## A computational survey of substitution energy and change in volume per atom in point defects in crystals that contain sulfur

Here I report calculated substitution energy and change in volume per atom for 6 point defects in crystals that contain sulfur. All values come from MACE-MPA-0 calculations carried out in MACE 0.3.16.

| crystal | crystal structure | defect | substitution energy (eV) | change in volume (%) |
|---|---|---|---|---|
| Mg2ZnCd2S5 | Imm2 | Te-doped, cell of 30 atoms | 1.1 | 2.7 |
| BeAg2SnS4 | I-4 | V-doped, cell of 32 atoms | -0.9 | -1.7 |
| SnS | Pnma | Rh-doped, cell of 32 atoms | 1.5 | -4.4 |
| ZnS | P6_3mc | Br-doped, cell of 32 atoms | 0.4 | 1.1 |
| Zn7CdS8 | P3m1 | Li-doped, cell of 64 atoms | -0.8 | -0.5 |
| BaSeS | Cc | As-doped, cell of 24 atoms | 0.8 | 1.3 |

At the upper end of the change in volume per atom values lies Te-doped Mg2ZnCd2S5 with 2.7 %. At the lower end lies Rh-doped SnS with -4.4 %. I find no clear relation between the substitution energy and the change in volume per atom in this set. Among the crystals, 3 contain zinc. Their mean change in volume per atom is 1.1 %, compared with -1.6 % for the others.

All defects are neutral, and their energies refer to atoms exchanged with the pure elements.